**Mean nearest-neighbour distance and density of crystals that contain hafnium**

This table covers 17 crystals that contain hafnium. The columns give mean nearest-neighbour distance and density, calculated with MACE-MPA-0 using MACE. No calculation was needed for the mean atomic mass. The formula gives it.

| crystal | structure | mean nearest-neighbour distance (Å) | density (g/cm³) | mean atomic mass (u) |
|---|---|---|---|---|
| HfTi3O8 | Cm | 1.875 | 4.80 | 37.51 |
| HfSi2N4 | I-42d | 1.794 | 6.58 | 41.53 |
| Zr2HfSiO8 | Pmmm | 1.986 | 6.00 | 43.08 |
| HfTiNbGeO8 | P222 | 1.916 | 6.92 | 43.32 |
| HfGe3O8 | P2 | 1.893 | 7.12 | 43.70 |
| Zr2HfGeO8 | C222 | 2.005 | 5.66 | 46.80 |
| Li2HfWO6 | C2 | 1.998 | 6.10 | 47.22 |
| Ba2HfSi2O8 | P4bm | 1.838 | 5.16 | 49.02 |
| Sr2ZrHfO6 | C2/m | 2.183 | 6.34 | 54.09 |
| Sr2ZrHfO6 | Fm-3m | 2.248 | 6.20 | 54.09 |
| Sr2HfSnO6 | P4/mmm | 2.223 | 6.74 | 56.84 |
| Hf2Ti2NbC5 | Imm2 | 2.222 | 8.79 | 60.57 |
| Hf3NbN4 | R-3m | 2.240 | 12.34 | 85.55 |
| ZrHfO | P2/m | 2.307 | 10.00 | 95.24 |
| Hf3N2 | R3m | 2.242 | 13.47 | 112.70 |
| Hf4CN | Cmmm | 2.252 | 12.83 | 123.33 |
| HfWC | Pnma | 2.166 | 14.91 | 124.78 |

Sorting by the mean atomic mass roughly sorts the crystals by the density as well, in the same direction. Ba2HfSi2O8 and HfSi2N4 go against the tendency. The mean atomic mass is higher for Ba2HfSi2O8, at 49.02 u against 41.53 u. Its density is still lower, at 5.16 g/cm³ against 6.58 g/cm³. Despite its heavier atoms, Ba2HfSi2O8 has the lower density. Its volume per atom is 15.8 Å³, while that of HfSi2N4 is 10.5 Å³. The extra volume outweighs the extra mass. Of all entries, HfWC has the highest density (14.91 g/cm³). HfTi3O8 has the lowest (4.80 g/cm³).